# Status of the band gaps calculations for crystals of space group R3m

In this round I calculated band gaps for 8 crystals of space group R3m using VASP with rSCAN, and I list the values here. I did not relax the structures in this step. They come from an earlier relaxation with r2SCAN. The mean atomic mass in the table is not a calculated result. It follows directly from the formula of each crystal.

```
crystal     band gap (eV)  mean atomic mass (u)
Ga3B2P4N            0.000                    37
In3B2As3P2          0.000                    65
TiWSiC              0.000                    68
ZnGeAs2             0.000                    72
Zn2CdHgSe4          0.486                    95
Zn2CdHgTe4          0.616                   119
Zn2CdHgS4           1.036                    72
AlBN2               3.793                    16
```

The band gap shows no steady direction along Zn2CdHgS4 1.036 eV, Zn2CdHgSe4 0.486 eV, Zn2CdHgTe4 0.616 eV, where one element is replaced by the next one down its group. Knowing the band gap of a crystal here tells me little about its mean atomic mass.